Crystals of space group Cmmm: densities

Calculations with MACE-MPA-0 in MACE gave the densities of 11 crystals of space group Cmmm, which are collected in this table. The mean atomic mass in the table was not a result of the calculations but followed from the formula.

| crystal | density (g/cm³) | mean atomic mass (u) |
|---|---|---|
| CaZnAl8Co2 | 3.50 | 37 |
| ZrTiS2O2 | 4.06 | 39 |
| Zr2HfSiO8 | 6.10 | 43 |
| FeSbS4 | 4.15 | 51 |
| ZrHf2TiO8 | 6.99 | 52 |
| MnPbO4 | 7.37 | 54 |
| Ni3Cu | 8.89 | 60 |
| Li2Ta | 6.29 | 65 |
| FeNi2Sn3 | 8.36 | 88 |
| Cu3Ir | 12.50 | 96 |
| MnCd2Re5Ge4 | 11.52 | 125 |

The mean atomic mass tended to follow the density. Crystals whose density was higher generally showed a higher mean atomic mass. MnPbO4 and Li2Ta went against this. With a density of 7.37 g/cm³, MnPbO4 exceeded Li2Ta, at 6.29 g/cm³, yet the mean atomic mass of MnPbO4 was 54 u and thus lower than the 65 u of Li2Ta.

Compared with MnPbO4, Li2Ta had heavier atoms but a larger volume per atom (17.158 Å³ against 12.251 Å³), and this made it the less dense of the two. The density ranged from 3.50 g/cm³ for CaZnAl8Co2 to 12.50 g/cm³ for Cu3Ir.